This page gathers Young's modulus, density and Poisson's ratio for 10 crystals that contain mercury. None of these numbers are measured. They come from PBEsol calculations run in VASP. The mean atomic mass in the table is not a calculated result. It follows directly from the formula.

| crystal | structure | mean atomic mass (u) | Young's modulus (GPa) | density (g/cm³) | Poisson's ratio |
|---|---|---|---|---|---|
| SrHg2 | P6/mmm | 163 | 42 | 9.72 | 0.31 |
| HgPbF4 | P4/mmm | 81 | 36 | 8.63 | 0.43 |
| HgH2 | rutile | 68 | 17 | 7.70 | 0.30 |
| MgHgTe2 | P4/mmm | 120 | 61 | 7.48 | 0.32 |
| CdHgSeS | P3m1 | 106 | 41 | 6.55 | 0.38 |
| Zn2CdHgTe4 | P-42m | 119 | 48 | 6.38 | 0.33 |
| Cd3HgTe2SeS | Cm | 113 | 39 | 6.19 | 0.36 |
| MgHgSe2 | R3m | 96 | 39 | 5.77 | 0.37 |
| MgCdHgS3 | P3m1 | 72 | 46 | 4.95 | 0.37 |
| Rb4HgP2 | R-3m | 86 | 20 | 3.69 | 0.29 |

- On the whole, a higher mean atomic mass goes with a higher Young's modulus in this table. Expect some exceptions.
- Compare Cd3HgTe2SeS with MgCdHgS3: Cd3HgTe2SeS has a higher mean atomic mass (113 u versus 72 u), and still its Young's modulus of 39 GPa is lower than the 46 GPa of MgCdHgS3.
- SrHg2 is also an exception when compared with Zn2CdHgTe4. Its mean atomic mass is higher, 163 u compared with 119 u, while its Young's modulus is lower, 42 GPa compared with 48 GPa.
- Taking only the 3 crystals that contain tellurium, the mean Young's modulus comes to 49 GPa. The rest of the table gives 34 GPa.